### Comparing volume per atom and density across crystals of space group P-6m2

This table lists the volume per atom and density of 9 crystals of space group P-6m2. The values were calculated with rSCAN in VASP. The mean atomic mass depends only on the chemical formula. It is therefore not a calculated property.

```
crystal,volume per atom (Å³),density (g/cm³),mean atomic mass (u)
Hf2W3N5,10.716,15.2,97.85
Pt7Si4,15.648,14.3,134.35
V2W3N5,9.512,12.6,72.34
HfRuN2,10.855,11.8,76.89
ZrTiN2,10.760,6.4,41.78
Al2CuAg,14.862,6.3,56.34
Sc2GaInO6,12.016,5.1,37.04
ScNbBr2N2,18.875,4.8,54.28
Mg2ScSe3F,18.332,4.5,49.93
```

Most crystals with a higher mean atomic mass also show a higher density. This does not have to hold for every pair. Comparing ScNbBr2N2 and ZrTiN2 shows an exception. The mean atomic mass is higher for ScNbBr2N2 (54.28 u) than for ZrTiN2 (41.78 u). The density, however, is lower for ScNbBr2N2 (4.8 g/cm³) than for ZrTiN2 (6.4 g/cm³). ScNbBr2N2 is less dense than ZrTiN2. This happens although the atoms of ScNbBr2N2 are heavier. Its volume per atom of 18.875 Å³ is larger than the 10.760 Å³ of ZrTiN2. That volume difference is the whole explanation.